The table lists the density of states near the Fermi level, substitution energy and change in volume per atom of 10 boron-doped crystals, calculated with HSE06 in the unnamed plane-wave code.

| crystal | crystal structure | defect | DOS within 0.4 eV of the Fermi level (states/eV per atom) | substitution energy (eV) | change in volume (%) |
|---|---|---|---|---|---|
| Nb2Si3C5 | P3m1 | B-doped, cell of 40 atoms | 0.25 | 0.89 | 0.6 |
| Mo2C | P-31m | B-doped, cell of 27 atoms | 0.48 | 0.09 | 0.6 |
| TaNb2SiC4 | P3m1 | B-doped, cell of 32 atoms | 0.30 | 0.61 | 0.7 |
| NbWSi2C4 | P3m1 | B-doped, cell of 32 atoms | 0.24 | 0.55 | 0.9 |
| Ti2GaC | P6_3/mmc | B-doped, cell of 32 atoms | 0.29 | 1.54 | 0.9 |
| YC2 | I4/mmm | B-doped, cell of 24 atoms | 0.22 | 0.38 | 1.1 |
| Zr3InN2 | P6_3/mmc | B-doped, cell of 36 atoms | 0.37 | 1.83 | 1.4 |
| Sc2C | CdI2 type | B-doped, cell of 27 atoms | 0.54 | 1.41 | 1.8 |
| Ti2InN | P6_3/mmc | B-doped, cell of 32 atoms | 0.38 | 1.89 | 2.0 |
| Y4HfN5 | I4/m | B-doped, cell of 30 atoms | 0.09 | 3.83 | 2.2 |

Crystals that contain carbon, 7 in number, average a change in volume per atom of 0.9 %. The rest average 1.9 %. As a rule, though with exceptions, the crystals with a higher substitution energy also have a larger change in volume per atom. B-doped Nb2Si3C5 and B-doped YC2 run against this tendency: B-doped Nb2Si3C5 has the higher substitution energy (0.89 eV against 0.38 eV), yet its change in volume per atom is smaller (0.6 % against 1.1 %).

Only neutral defects are treated, and atoms removed or added are taken from or given to the pure elements.